Crystals of space group I-42m: calculated mean nearest-neighbour distance and band gap

The table below lists the mean nearest-neighbour distance and band gap of 9 crystals of space group I-42m, which I calculated with PBEsol in VASP.

\begin{tabular}{lrr}
\hline
crystal & mean nearest-neighbour distance (Å) & band gap (eV) \\
\hline
Zr2HfSnO8 & 2.0401 & 3.646 \\
Rb2KTaO8 & 1.8568 & 3.155 \\
Na2SrGeS4 & 2.4418 & 2.465 \\
NaTi2BiO6 & 2.0505 & 2.162 \\
MgAl2Se4 & 2.4368 & 2.010 \\
Li3BiO4 & 1.9720 & 1.393 \\
ZrHf2TiSe8 & 2.5521 & 0.239 \\
ZrNb2SnO8 & 2.0660 & 0.000 \\
Al2GaAsN4 & 1.9457 & 0.000 \\
\hline
\end{tabular}

There is no consistent pattern linking band gap to mean nearest-neighbour distance among these entries. Of all entries, ZrHf2TiSe8 shows the largest mean nearest-neighbour distance (2.5521 Å), while Rb2KTaO8 shows the smallest mean nearest-neighbour distance (1.8568 Å).